### Elastic constant C44, lattice parameter a and Young's modulus of crystals with the Heusler structure from calculation

The table below lists 14 crystals with the Heusler structure together with their elastic constant C44, lattice parameter a and Young's modulus, all of which were calculated with MACE-MPA-0 in MACE.

| crystal | C44 (GPa) | a (Å) | Young's modulus (GPa) |
|---|---|---|---|
| ZnCo2As | 40.58 | 5.7944 | 87.8 |
| AlFe2Mo | 121.62 | 5.8610 | 233.5 |
| AlNi2W | 88.28 | 5.9055 | 96.1 |
| Al2CuRh | 93.25 | 5.9701 | 127.5 |
| Ni2CuSn | 90.65 | 5.9749 | 79.1 |
| LiZn2Ru | 60.72 | 6.0455 | 87.0 |
| ZrGaCo2 | 103.89 | 6.0530 | 198.2 |
| Li2TiAl | 75.76 | 6.1628 | 117.8 |
| Ni2AgSn | 70.41 | 6.1777 | 87.0 |
| Ni2AuSn | 64.24 | 6.1833 | 81.3 |
| Ni2AuSb | 14.80 | 6.2299 | 25.2 |
| ZrCo2Sn | 94.69 | 6.2631 | 166.6 |
| ZrCu2Au | 94.05 | 6.3238 | 113.4 |
| HfRu2Sn | 121.82 | 6.4070 | 276.4 |

- The two ends of the table in Young's modulus are HfRu2Sn, with 276.4 GPa, and Ni2AuSb, with 25.2 GPa, the former having the highest Young's modulus and the latter the lowest Young's modulus.
- The table suggests that the Young's modulus follows the elastic constant C44 in the same direction, so that a higher elastic constant C44 generally goes along with a higher Young's modulus.
- Compare Ni2CuSn with ZnCo2As: Ni2CuSn has the higher elastic constant C44, 90.65 GPa against 40.58 GPa, while its Young's modulus of 79.1 GPa is lower than the 87.8 GPa of ZnCo2As.